### Computed values: maximum atomic spin moment and density of states near the Fermi level of crystals that contain oxygen

Below are 14 crystals that contain oxygen. For each, the maximum atomic spin moment and density of states near the Fermi level were calculated. The calculations used LDA (VWN) in FLEUR. All structures had first been relaxed with PBE.

<table>
<tr><th>crystal</th><th>max. spin moment of an atom (μB)</th><th>DOS within 0.2 eV of the Fermi level (states/eV per atom)</th></tr>
<tr><td>MnO (rock salt)</td><td>4.149</td><td>0.540</td></tr>
<tr><td>FeO (rock salt)</td><td>3.572</td><td>0.699</td></tr>
<tr><td>FeRuBi2O6 (R3)</td><td>3.527</td><td>0.724</td></tr>
<tr><td>La2ScFeO6 (R-3)</td><td>3.456</td><td>0.534</td></tr>
<tr><td>Pr2O3 (P-3m1)</td><td>1.922</td><td>3.517</td></tr>
<tr><td>NbVO4 (Cmmm)</td><td>1.379</td><td>0.628</td></tr>
<tr><td>Sr2ZrRuO6 (C2/m)</td><td>1.231</td><td>0.303</td></tr>
<tr><td>ZrRuPb2O6 (C2/m)</td><td>1.195</td><td>0.343</td></tr>
<tr><td>LaCoO3 (R-3c)</td><td>1.185</td><td>0.805</td></tr>
<tr><td>VO2 (P4_2/mnm)</td><td>0.860</td><td>0.598</td></tr>
<tr><td>Sc2RuBiO6 (R3)</td><td>0.666</td><td>0.498</td></tr>
<tr><td>TaRuO4 (Cmmm)</td><td>0.525</td><td>0.653</td></tr>
<tr><td>TiRuPb2O6 (P4/mmm)</td><td>0.000</td><td>0.409</td></tr>
<tr><td>NiO (rock salt)</td><td>0.000</td><td>0.995</td></tr>
</table>

The maximum atomic spin moment and the density of states near the Fermi level are not clearly related here. In density of states near the Fermi level, Pr2O3 leads the table with 3.517 states/eV per atom. Sr2ZrRuO6 comes last with 0.303 states/eV per atom.